The table that follows gathers 6 crystals of space group Pbca that contain oxygen together with their volume per atom, lattice parameter b and minimum direct gap. The values are not measured but calculated, with r2SCAN+SOC as implemented in the unnamed code. Note that only the mean atomic mass is not calculated here: it is determined by the formula.

```json
[
  {"crystal": "ZrO2", "volume per atom (Å³)": 13.350, "b (Å)": 9.98, "minimum direct gap (eV)": 4.4, "mean atomic mass (u)": 41},
  {"crystal": "HfO2", "volume per atom (Å³)": 13.032, "b (Å)": 9.85, "minimum direct gap (eV)": 4.9, "mean atomic mass (u)": 70},
  {"crystal": "SnO2", "volume per atom (Å³)": 12.623, "b (Å)": 9.63, "minimum direct gap (eV)": 2.0, "mean atomic mass (u)": 50},
  {"crystal": "TiO2", "volume per atom (Å³)": 10.722, "b (Å)": 9.19, "minimum direct gap (eV)": 2.7, "mean atomic mass (u)": 27},
  {"crystal": "GeO2", "volume per atom (Å³)": 9.658, "b (Å)": 8.79, "minimum direct gap (eV)": 2.9, "mean atomic mass (u)": 35},
  {"crystal": "SiO2", "volume per atom (Å³)": 8.033, "b (Å)": 8.28, "minimum direct gap (eV)": 6.9, "mean atomic mass (u)": 20}
]
```

- No crystal in the table exceeds ZrO2 in volume per atom (13.350 Å³), and none falls below SiO2 (8.033 Å³).
- In this table the order of the crystals by volume per atom is the same as their order by lattice parameter b, with no exceptions.
- Going down the group in the series SiO2 8.033 Å³, GeO2 9.658 Å³, SnO2 12.623 Å³, I find that the volume per atom increases at every step.